### Distance to the site's neighbours, density of states near the Fermi level and change in volume per atom in point defects in crystals that contain lanthanum from calculations

The table below gives the distance to the site's neighbours, density of states near the Fermi level and change in volume per atom for 8 point defects in crystals that contain lanthanum. All numbers come from r2SCAN calculations run in the unnamed plane-wave code.

| crystal | crystal structure | defect | mean distance to neighbours (Å) | DOS within 0.4 eV of the Fermi level (states/eV per atom) | change in volume (%) |
|---|---|---|---|---|---|
| La3GaO | Pm-3m | S-doped, cell of 35 atoms | 2.6967 | 0.67 | 3.78 |
| LaZn | CsCl type | Sr-doped, cell of 32 atoms | 3.3058 | 0.91 | 0.53 |
| LaGa2PtIr | Cmme | Cu-doped, cell of 30 atoms | 2.4691 | 0.48 | -0.64 |
| La2PN | R-3m | O-doped, +1% biaxial strain in the (0001) plane, cell of 28 atoms | 2.7736 | 0.12 | -0.50 |
| LaRu3Si2 | P6/mmm | 8.33% Ga | 2.5551 | 0.72 | 0.24 |
| LaNiO3 | R-3c | Ca-doped, cell of 40 atoms | 2.6162 | 0.11 | -1.32 |
| LaRhSi | P2_13 | Ge-doped, cell of 24 atoms | 2.4060 | 0.41 | 0.53 |
| LaY | P3m1 | 12.5% K | 3.7703 | 1.48 | 2.08 |

When the change in volume per atom is larger, the density of states near the Fermi level is usually higher too. The trend does not hold for S-doped La3GaO and Sr-doped LaZn. S-doped La3GaO has a change in volume per atom of 3.78 %, while Sr-doped LaZn has 0.53 %. However, S-doped La3GaO has a density of states near the Fermi level of 0.67 states/eV per atom, which is lower than the 0.91 states/eV per atom of Sr-doped LaZn. The largest change in volume per atom in the table belongs to S-doped La3GaO (3.78 %). The smallest change in volume per atom belongs to Ca-doped LaNiO3 (-1.32 %).